Below are 7 films with (110) faces with their minimum direct gap, ionisation energy and electron affinity, each calculated in VASP 6.6.1 using HSE06. The geometries are those relaxed beforehand with PBE.

| crystal | crystal structure | film | minimum direct gap (eV) | ionisation energy (eV) | electron affinity (eV) |
|---|---|---|---|---|---|
| BeS(110) | zinc blende | 15.5 Å | 4.343 | 7.1 | 3.4 |
| NaBr(110) | rock salt | 8.5 Å | 4.818 | 6.9 | 2.1 |
| AlP(110) | zinc blende | 3.9 Å | 3.251 | 6.6 | 3.5 |
| ZnSe(110) | zinc blende | 8.1 Å | 2.897 | 6.4 | 3.5 |
| ZnTe(110) | zinc blende | 6.6 Å | 2.639 | 5.8 | 3.3 |
| Si(110) | diamond | 17.4 Å, H-capped | 1.508 | 5.0 | 3.5 |
| RbKAu2(110) | Heusler | 5.8 Å | 1.382 | 3.6 | 2.2 |

In this set, minimum direct gaps do not follow electron affinities in any clear way.